The values in this table were calculated, not taken from elsewhere: maximum zone-centre phonon frequency without LO shift, minimum optical phonon frequency, band gap and lattice parameter c for 9 crystals of space group C2 that contain sulfur, from HSE06 runs in the unnamed plane-wave code.

| crystal | max. phonon at Γ, no LO shift (cm⁻¹) | min. optical phonon at Γ (cm⁻¹) | band gap (eV) | c (Å) |
|---|---|---|---|---|
| Li2Al2SeS3 | 438 | 109.6 | 4.358 | 5.67 |
| Li2ZnSiSe2S2 | 521 | 88.7 | 3.299 | 5.36 |
| Al2Cu2SeS3 | 438 | 73.2 | 2.859 | 5.42 |
| ZnCu2SiSe2S2 | 496 | 72.3 | 2.048 | 5.40 |
| Ga2Cu2Se3S | 335 | 66.0 | 1.546 | 5.57 |
| ZnAg2SiSe2S2 | 500 | 47.6 | 1.844 | 5.44 |
| ZnAu2SiSe2S2 | 468 | 39.8 | 1.509 | 5.65 |
| Al2Ag2SeS3 | 437 | 36.9 | 2.903 | 5.85 |
| Al2Au2SeS3 | 436 | -29.9 | 2.486 | 5.73 |

The smallest lattice parameter c belonged to Li2ZnSiSe2S2 (5.36 Å) and the largest lattice parameter c to Al2Ag2SeS3 (5.85 Å). The lattice parameter c and the maximum zone-centre phonon frequency without LO shift tended to move in opposite directions: where the lattice parameter c was larger, the maximum zone-centre phonon frequency without LO shift was mostly lower. Li2Al2SeS3 and Ga2Cu2Se3S did not fit this. The lattice parameter c of Li2Al2SeS3 was larger (5.67 Å against 5.57 Å), but its maximum zone-centre phonon frequency without LO shift was higher, 438 cm⁻¹ against 335 cm⁻¹. Where the phonon table showed a negative frequency, this was the usual way of writing an imaginary frequency, and it showed that the structure was not stable in this form.